**Computed values of lattice parameter a and density for crystals of space group Im-3 that contain antimony**

Calculations with PBEsol in the unnamed code were carried out for 7 crystals of space group Im-3 that contain antimony. The table gives the resulting lattice parameter a and density. The mean atomic mass listed in the table is not a calculated result. It follows directly from the chemical formula.

```
crystal    a (Å)  mean atomic mass (u)  density (g/cm³)
NiSb3       9.11                   106             7.44
PdSb3       9.42                   118             7.48
NaFe4Sb12   9.07                   100             7.59
NaCo4Sb12   9.04                   101             7.72
CoSb3       8.99                   106             7.77
RhSb3       9.25                   117             7.86
IrSb3       9.28                   139             9.27
```

The lattice parameter a ranges from 8.99 Å for CoSb3 to 9.42 Å for PdSb3. On the whole, the lattice parameter a is larger where the mean atomic mass is higher, though the tendency is not strict. Comparing CoSb3 with NaFe4Sb12 gives a counterexample. The mean atomic mass is higher for CoSb3 (106 u against 100 u), while the lattice parameter a is smaller (8.99 Å against 9.07 Å). For CoSb3 8.99 Å, RhSb3 9.25 Å, IrSb3 9.28 Å, which differ only by one element taken down its group, the lattice parameter a rises from each member to the next.